### Overview of maximum atomic spin moment, change in volume per atom and distance to the site's neighbours in point defects in crystals that contain magnesium

Below are the maximum atomic spin moment, change in volume per atom and distance to the site's neighbours of 10 point defects in crystals that contain magnesium. All values come from r2SCAN calculations run in the unnamed plane-wave code.

| crystal | crystal structure | defect | max. spin moment of an atom (μB) | change in volume (%) | mean distance to neighbours (Å) |
|---|---|---|---|---|---|
| MgCrF6 | R-3 | Fe-doped, cell of 32 atoms | 3.5 | −0.126 | 1.850 |
| MgO | rock salt | Co-doped, cell of 54 atoms | 2.6 | 0.049 | 2.124 |
| MgZnO2 | P3m1 | 8.33% N | 0.6 | 0.479 | 1.998 |
| Mg2TiO4 | spinel | 3.12% Cl | 0.4 | 2.252 | 2.385 |
| MgCdSeS | Pmm2 | As-doped, cell of 32 atoms | 0.3 | 0.975 | 2.626 |
| Mg2CdSeS2 | Cmc2_1 | Sb-doped, cell of 36 atoms | 0.3 | 1.823 | 2.800 |
| MgTe | R3m | Bi-doped, cell of 42 atoms | 0.3 | 0.612 | 2.901 |
| Mg2InAgS4 | I-42m | 5% Bi | 0.3 | 2.130 | 2.827 |
| MgSiO3 | C2/c | Bi-doped, cell of 40 atoms | 0.3 | 5.016 | 2.090 |
| Mg2PN3 | Cmc2_1 | 6.25% Sb | 0.2 | 2.822 | 2.415 |

Of the crystals in the table, Fe-doped MgCrF6 has the largest maximum atomic spin moment, at 3.5 μB, and Mg2PN3 with 6.25% Sb has the smallest maximum atomic spin moment, at 0.2 μB. Crystals with a larger maximum atomic spin moment tend to have a smaller change in volume per atom, though not without exception. The tendency does not hold for Mg2TiO4 with 3.12% Cl and As-doped MgCdSeS. Although Mg2TiO4 with 3.12% Cl has a larger maximum atomic spin moment (0.4 μB against 0.3 μB), its change in volume per atom is larger (2.252 % against 0.975 %).